**Density, lattice parameter b, band gap and volume per atom of crystals of space group P-1 that contain chlorine**

For 10 crystals of space group P-1 that contain chlorine I ran PBE+D3(BJ) calculations in VASP to get the density, lattice parameter b, band gap and volume per atom. The values are in the table.

```
crystal     density (g/cm³)   b (Å)  band gap (eV)  volume per atom (Å³)
Re3Se4Cl               8.66  6.6197           0.95                21.817
AlInAg2Cl8             3.72  7.3531           1.90                23.829
AgAsCl4                3.72  6.5827           0.00                24.128
In4P3Cl3               4.46  6.8025           0.00                24.536
AgSbCl4                4.16  6.6336           0.00                24.729
HfTiCl8                3.25  7.3060           2.44                26.062
ZrTiCl8                2.68  7.3219           2.52                26.222
HfSnCl8                3.53  7.3390           2.48                27.303
ZrHfCl8                3.35  7.3975           3.61                27.415
ZrBr2Cl2               3.53  6.5757           2.91                30.277
```

The volume per atom hardly separates AlInAg2Cl8 from AgAsCl4 (23.829 Å³ against 24.128 Å³), while the band gap does: 1.90 eV against 0.00 eV. On the whole the band gap goes up with the volume per atom, with some exceptions. AgSbCl4 and AlInAg2Cl8 do not fit the trend: volume per atom 24.729 Å³ against 23.829 Å³, yet band gap 0.00 eV against 1.90 eV, so the band gap of AgSbCl4 is smaller.

As usual with PBE+D3(BJ), the band gaps here are likely underestimated relative to experiment.